### Maximum shift of a host atom and outward shift of the neighbours of point defects in crystals that contain arsenic from calculation

For 6 point defects in crystals that contain arsenic, the following table gives the maximum shift of a host atom and outward shift of the neighbours. These values come from calculations with PBE, carried out in VASP 6.6.1.

```
crystal,crystal structure,defect,max. shift of a host atom (Å),mean outward shift of neighbours (Å)
CoAs3,Im-3,"As-on-Co antisite, cell of 32 atoms",0.225,0.2
In2SbAs,P-4m2,"In-on-Sb antisite, cell of 32 atoms",0.108,0.0
Al2GaAs2P,Imm2,"As vacancy, cell of 29 atoms",0.498,-0.2
Sr2TlAsI2,P-6m2,"As-on-Tl antisite, +0.75% biaxial strain in the (0001) plane, cell of 24 atoms",0.133,0.1
Ga2AsN,P-4m2,"Ga-on-As antisite, cell of 32 atoms",0.287,0.1
BaZnAsF,P4/nmm,"Zn vacancy, cell of 31 atoms",0.120,0.0
```

For this set of crystals, the outward shift of the neighbours and the maximum shift of a host atom vary largely independently of one another. Of all the crystals in the table, the As-on-Co antisite in CoAs3 has the largest outward shift of the neighbours, at 0.2 Å, whereas the As vacancy in Al2GaAs2P has the smallest outward shift of the neighbours, at -0.2 Å.